For 17 crystals that contain zinc, the table gives the density, band gap, volume per atom and density of states near the Fermi level as calculated with r2SCAN in VASP 6.6.1.

| crystal | structure | density (g/cm³) | band gap (eV) | volume per atom (Å³) | DOS within 0.2 eV of the Fermi level (states/eV per atom) |
|---|---|---|---|---|---|
| ZnAu2 | cubic Laves | 13.47 | 0.0 | 18.87 | 0.33 |
| MgZn2Te3 | P-3m1 | 6.07 | 0.0 | 24.51 | 0.34 |
| ZnAuAs | half-Heusler | 9.63 | 0.0 | 19.39 | 0.22 |
| YZn | CsCl type | 5.66 | 0.0 | 22.63 | 0.91 |
| LaZnNi | P-62m | 7.39 | 0.0 | 19.69 | 0.70 |
| Zn2Al3 | P-3m1 | 4.08 | 0.0 | 17.24 | 0.37 |
| SrZnO2 | P4/mmm | 5.54 | 0.0 | 13.85 | 0.06 |
| Zn3Ag3Pb2 | Pmm2 | 9.62 | 0.0 | 20.16 | 0.31 |
| Sc3Zn | Cu3Au type | 3.92 | 0.0 | 21.23 | 1.25 |
| ZnCd2TeSe2 | P-3m1 | 6.86 | 0.0 | 23.22 | 0.18 |
| TiZnNi2 | Heusler | 7.79 | 0.0 | 12.30 | 0.70 |
| ZnSiP2 | P3m1 | 3.38 | 0.0 | 19.08 | 0.16 |
| ZnAuH2 | P4/mmm | 8.68 | 0.0 | 12.64 | 0.13 |
| ZnRe | CsCl type | 15.19 | 0.0 | 13.75 | 0.83 |
| ZnSnBiP | Pmm2 | 6.25 | 0.0 | 28.16 | 0.15 |
| Zn3Cu2O5 | Imm2 | 5.74 | 0.0 | 11.66 | 0.35 |
| ZnPb2TeSe2 | I4/mmm | 7.66 | 0.0 | 27.64 | 0.09 |

For these crystals, density and volume per atom are not clearly related. The density follows as mean atomic mass over volume per atom, where mass in u divided by volume in Å³, times 1.6605, yields g/cm³. The 3 crystals that contain gold have a mean density of 10.59 g/cm³, the others one of 6.80 g/cm³.

Whether every crystal listed can be synthesized is not established by these calculations. Some are known only on paper.